For 10 crystals that contain tellurium we calculated the band gap, density and mean nearest-neighbour distance with PBE+D2 in ABINIT, and the results are in the table below.

| crystal | band gap (eV) | density (g/cm³) | mean nearest-neighbour distance (Å) |
|---|---|---|---|
| Li3NbTe2S2 (Cmm2) | 1.70 | 3.05 | 2.43 |
| Rb2Te (antifluorite) | 1.98 | 3.29 | 3.66 |
| MgCdTe2 (P-4m2) | 1.50 | 4.79 | 2.79 |
| BeTe (wurtzite) | 2.18 | 5.11 | 2.43 |
| Sc4GeTe7 (P-3m1) | 0.35 | 5.51 | 2.87 |
| ZnCdTe2 (P-4m2) | 0.91 | 5.77 | 2.69 |
| InTe (P6_3/mmc) | 0.29 | 5.86 | 2.81 |
| Mo2TeSeS2 (P3m1) | 0.19 | 6.27 | 2.51 |
| MoTeSe (P6_3mc) | 0.62 | 7.33 | 2.61 |
| MoTe2 (R3m) | 0.69 | 7.65 | 2.74 |

The mean nearest-neighbour distance and the band gap show no obvious trend against each other in this set.